Set out below are the maximum gap near the Fermi level, substitution energy and maximum atomic spin moment of 15 point defects in crystals that contain oxygen. Every value was calculated with the unnamed code, using PBEsol.

| crystal | crystal structure | defect | max. gap near the Fermi level (eV) | substitution energy (eV) | max. spin moment of an atom (μB) |
|---|---|---|---|---|---|
| LaSc2RuO6 | R3 | Sn-doped, cell of 40 atoms | 1.241 | -2.6 | 0.403 |
| GeO2 | Pbcn | V-doped, cell of 24 atoms | 1.710 | -1.7 | 0.802 |
| KClO3 | P2_1/m | Se-doped, cell of 40 atoms | 4.469 | -1.1 | 0.193 |
| CaZnC2O6 | R-3 | Al-doped, cell of 40 atoms | 3.772 | 0.1 | 0.129 |
| Y2CN2O2 | P6_3/mmc | B-doped, cell of 42 atoms | 3.661 | 1.1 | 0.167 |
| MgZnO2 | P3m1 | Cu-doped, cell of 32 atoms | 0.790 | 2.6 | 0.557 |
| AlGa2InO6 | Cm | Co-doped, cell of 30 atoms | 0.660 | 3.4 | 2.605 |
| LaGaO3 | Imma | Ti-doped, cell of 30 atoms | 2.924 | 3.6 | 0.665 |
| Zr2HfTiO8 | P2 | N-doped, cell of 48 atoms | 1.961 | 5.6 | 0.543 |
| TaNbAl2O8 | Cm | Zn-doped, cell of 36 atoms | 3.319 | 6.2 | 0.250 |
| CaAl2O4 | P2_1/m | Sn-doped, cell of 28 atoms | 2.929 | 6.2 | 0.162 |
| CaWO4 | I4_1/a | Bi-doped, cell of 48 atoms | 3.650 | 6.5 | 0.137 |
| Si2N2O | Cmc2_1 | Cd-doped, cell of 40 atoms | 4.143 | 8.8 | 0.314 |
| Y2O3 | C2/m | Ge-doped, cell of 45 atoms | 1.866 | 9.8 | 0.690 |
| ZrO2 | P2_1/c | Cd-doped, cell of 24 atoms | 3.552 | 11.0 | 0.383 |

Taken as a whole, the table shows the maximum gap near the Fermi level decreasing as the maximum atomic spin moment increases, albeit not in every case. The tendency does not hold for Cd-doped Si2N2O and Sn-doped CaAl2O4. Although the maximum atomic spin moment of Cd-doped Si2N2O is larger (0.314 μB as against 0.162 μB), its maximum gap near the Fermi level of 4.143 eV is larger than the 2.929 eV of Sn-doped CaAl2O4. Likewise, Se-doped KClO3 has a larger maximum atomic spin moment than Bi-doped CaWO4 (0.193 μB and 0.137 μB respectively), but the maximum gap near the Fermi level of Se-doped KClO3, at 4.469 eV, is larger than that of Bi-doped CaWO4, at 3.650 eV. No crystal in the table exceeds Co-doped AlGa2InO6 in maximum atomic spin moment (2.605 μB), and none falls below Al-doped CaZnC2O6 (0.129 μB).